## Oxygen interstitials in crystals that contain molybdenum compared by defect formation energy, density of states near the Fermi level and maximum shift of a host atom

Collected below are 9 oxygen interstitials in crystals that contain molybdenum and their defect formation energy, density of states near the Fermi level and maximum shift of a host atom, each value the result of an r2SCAN calculation in the unnamed code.

| crystal | crystal structure | defect | defect formation energy (eV) | DOS within 0.4 eV of the Fermi level (states/eV per atom) | max. shift of a host atom (Å) |
|---|---|---|---|---|---|
| WMo8 | I4/mmm | O interstitial, cell of 28 atoms | 0.2 | 0.61 | 0.260 |
| InMo6As | Pm-3 | O interstitial, cell of 33 atoms | 0.9 | 0.54 | 0.300 |
| W3Mo5N8 | Pm | O interstitial, cell of 33 atoms | 2.7 | 0.37 | 0.546 |
| MoN | P6_3/mmc | O interstitial, −0.8% biaxial strain in the (0001) plane, cell of 33 atoms | 3.0 | 0.39 | 0.496 |
| Sr2AlMoO6 | Fm-3m | O interstitial, cell of 41 atoms | 1.3 | 0.19 | 0.651 |
| TiAl6Mo | C2/m | O interstitial, cell of 25 atoms | −2.0 | 0.30 | 0.198 |
| Ti2MoSi6 | C222 | O interstitial, cell of 37 atoms | −0.4 | 0.29 | 0.344 |
| OsMo3 | Pm-3n | O interstitial, cell of 33 atoms | −0.1 | 0.85 | 0.226 |
| Al2Mo | P4/mmm | O interstitial, cell of 37 atoms | −3.2 | 0.38 | 0.184 |

Looking at defect formation energy alone, the O interstitial in MoN leads with 3.0 eV, and the O interstitial in Al2Mo trails with −3.2 eV. As a rule, maximum shift of a host atom and defect formation energy rise together in this table. The tendency has exceptions, among them the O interstitial in Sr2AlMoO6 and the O interstitial in MoN. Although the maximum shift of a host atom of the O interstitial in Sr2AlMoO6 is larger, at 0.651 Å against 0.496 Å, its defect formation energy is lower: 1.3 eV against 3.0 eV. The 3 crystals that contain aluminium have a mean defect formation energy of −1.3 eV, the others one of 1.1 eV. Only neutral defects are considered, and the energies count atoms as exchanged with the pure elements.